### Computed Poisson's ratio, band gap, shear modulus and Debye temperature for crystals of space group P31m

This table contains the Poisson's ratio, band gap, shear modulus and Debye temperature of 12 crystals of space group P31m. All values were obtained from calculations with PBEsol in the unnamed plane-wave code. The present calculations say nothing about whether each crystal can be synthesised, and certain of them exist only on paper.

```
crystal       Poisson's ratio  band gap (eV)  shear modulus (GPa)  elastic Debye temperature (K)
Li2Al3AgTe6              0.35          0.360                 14.3                          188.6
Si3Ge2PbC6               0.19          1.664                142.2                          706.0
B6Sb5P                   0.17          0.696                 97.2                          522.3
Al2GaAg3S6               0.33          1.328                 32.8                          329.2
MgZn3Cd2O6               0.39          0.623                 30.6                          330.1
ScIn5N6                  0.34          0.679                 50.4                          378.7
Mg3Si2GeP3N3             0.29          1.571                 42.7                          504.8
B6PN5                    0.14          3.405                301.1                         1627.7
MgZn5Te3S3               0.32          0.178                 23.1                          253.8
Cd6Se5S                  0.37          0.610                 15.3                          184.9
Zn5CdTe6                 0.31          1.109                 21.5                          209.3
Al3GaIn2P6               0.28          1.434                 40.4                          398.7
```

- The Poisson's ratio ranges from 0.14 for B6PN5 to 0.39 for MgZn3Cd2O6.
- The Debye temperature and the Poisson's ratio tend to move in opposite directions: crystals with a higher Debye temperature mostly show a lower Poisson's ratio.
- Compared with Zn5CdTe6, MgZn3Cd2O6 has the higher Debye temperature (330.1 K against 209.3 K) and nevertheless the higher Poisson's ratio (0.39 against 0.31), contrary to the tendency.
- The mean Poisson's ratio is 0.22 for the 4 crystals that contain phosphorus and 0.33 for those that do not.